**Defect formation energy, density of states near the Fermi level and maximum shift of a host atom of point defects in crystals that contain indium**

VASP calculations with PBEsol gave the defect formation energy, density of states near the Fermi level and maximum shift of a host atom of the 11 point defects in crystals that contain indium tabulated below.

| crystal | crystal structure | defect | defect formation energy (eV) | DOS within 0.4 eV of the Fermi level (states/eV per atom) | max. shift of a host atom (Å) |
|---|---|---|---|---|---|
| InBP2 | R3m | In vacancy, cell of 27 atoms | -0.261 | 0.17 | 0.606 |
| In3Sb2As | P3m1 | Sb-on-As antisite, cell of 24 atoms | 0.140 | 0.05 | 0.165 |
| Al2InAuP4 | Pmm2 | P-on-Au antisite, cell of 32 atoms | -0.744 | 0.25 | 0.205 |
| Mg4InSb | R-3m | Sb-on-In antisite, cell of 24 atoms | -0.321 | 0.28 | 0.131 |
| GaInSb2 | R3m | Sb interstitial, cell of 29 atoms | 2.131 | 0.15 | 1.585 |
| Al4In2PN5 | P3m1 | In vacancy (4-fold site), cell of 35 atoms | 5.108 | 0.23 | 0.436 |
| In2Pt | antifluorite | Pt vacancy, cell of 23 atoms | 0.516 | 0.44 | 0.061 |
| Ga2InSbAs2 | P3m1 | Sb vacancy, cell of 23 atoms | 2.473 | 0.12 | 0.373 |
| ZrHf6InN8 | Fm-3m | N vacancy (next to 6 Hf), cell of 31 atoms | 3.586 | 0.31 | 0.042 |
| Ga2InSb2As | P3m1 | As-on-In antisite, cell of 24 atoms | 1.048 | 0.17 | 0.048 |
| In2SbP | P3m1 | P-on-Sb antisite, cell of 36 atoms | -0.374 | 0.06 | 0.205 |

Knowing the defect formation energy says little here about the density of states near the Fermi level. The defect formation energy ranges from -0.744 eV for the P-on-Au antisite in Al2InAuP4 to 5.108 eV for the In vacancy in Al4In2PN5.